# Minimum direct gaps for crystals that contain silicon

Below are minimum direct gaps for 17 crystals that contain silicon. The values were computed with HSE06, using PySCF. Geometry relaxation was done separately, with PBEsol. Mean atomic mass: from the formula, not from the calculations.

```
crystal     structure  minimum direct gap (eV)  mean atomic mass (u)
SiC3            P-4m2                      3.2                 16.03
SiC            P6_3mc                      4.5                 20.05
SiC              P3m1                      3.3                 20.05
TiSiO4          F-43m                      5.9                 23.32
TiSiC2           P3m1                      2.2                 24.99
SiGeO4           Cmmm                      4.8                 27.45
Si7Ge            Amm2                      1.3                 33.65
Si3Ge           P-3m1                      1.4                 39.22
HfSiO4          F-43m                      7.3                 45.10
SiPbO4           Cmmm                      1.3                 49.88
SiGe             Imm2                      1.1                 50.36
SiGe             Pmma                      1.2                 50.36
SiGe3            C2/m                      0.5                 61.49
SiGe7           P-43m                      1.0                 67.06
SiSn             P3m1                      1.2                 73.40
SiSn3           P-4m2                      0.3                 96.05
HfPtSi   half-Heusler                      3.0                133.89
```

The table shows a tendency toward a lower mean atomic mass in crystals with a larger minimum direct gap. HfPtSi and SiGe (Imm2) depart from this. The minimum direct gap of HfPtSi is larger (3.0 eV against 1.1 eV), but its mean atomic mass is higher (133.89 u against 50.36 u). A further exception is HfSiO4. Its minimum direct gap of 7.3 eV is larger than that of SiC3 (3.2 eV), but its mean atomic mass of 45.10 u is higher than the 16.03 u of SiC3.